Minimum direct gap and mean nearest-neighbour distance of crystals of three elements

Listed below are the minimum direct gap and mean nearest-neighbour distance of 11 crystals of three elements. All values were calculated with PBEsol using SIESTA.

```
crystal                     minimum direct gap (eV)  mean nearest-neighbour distance (Å)
BNO4 (I-4)                                     6.12                               1.4081
AgHF2 (R-3m)                                   1.55                               1.4775
NaGaO2 (Pna2_1)                                2.83                               1.9667
Mg2Zn3O5 (R3m)                                 1.33                               1.9707
BiSbO4 (Cmmm)                                  1.61                               2.0764
AlIn3P4 (Cm)                                   1.18                               2.4628
ZnPbS2 (P3m1)                                  1.39                               2.4648
ScInS3 (Cm)                                    1.04                               2.5223
Rb2TiCl6 (Fm-3m)                               2.05                               2.5829
KNaS (Pnma)                                    2.55                               2.9336
CaLiBr3 (cubic perovskite)                     3.39                               3.0065
```

A minimum direct gap of 6.12 eV is calculated for BNO4, the largest value in the table. The smallest, 1.04 eV, belongs to ScInS3. No systematic connection between the mean nearest-neighbour distance and the minimum direct gap can be made out from the values listed.